In this exercise we examine 10 crystals of space group P3m1. The table reports their elastic constant C12, shear modulus and elastic constant C11, each calculated with SevenNet-0+D3(BJ) as implemented in SevenNet 0.13.0.

\begin{tabular}{lrrr}
\hline
crystal & C12 (GPa) & shear modulus (GPa) & C11 (GPa) \\
\hline
YScAlN3 & 162.93 & 96 & 320.5 \\
YScInN3 & 115.34 & 79 & 275.3 \\
YScGaN3 & 167.15 & 74 & 297.3 \\
LaLuY2O6 & 147.07 & 38 & 218.3 \\
HfSeS & 33.95 & 26 & 115.6 \\
CaInAs & 40.04 & 18 & 74.4 \\
HfPtSnSe6 & 36.13 & 14 & 88.1 \\
Bi4Sb2Te5Se & 29.59 & 13 & 64.1 \\
Al4TeSeS2 & 16.42 & 12 & 51.3 \\
Ga3InTe2Se2 & 24.94 & 10 & 55.2 \\
\hline
\end{tabular}

Among these crystals, YScAlN3 has the highest shear modulus and Ga3InTe2Se2 the lowest. On the whole, crystals with a higher elastic constant C11 also have a higher shear modulus. The tendency does not hold in every case. Compare YScGaN3 and YScInN3: the former has the higher elastic constant C11 (297.3 GPa against 275.3 GPa), but its shear modulus is lower (74 GPa against 79 GPa). As one element descends its group in the series YScAlN3 96 GPa, YScGaN3 74 GPa, YScInN3 79 GPa, the shear modulus shows no consistent rise or fall. Grouping the table, we obtain a mean shear modulus of 83 GPa for the 3 crystals that contain nitrogen and of 19 GPa for all others.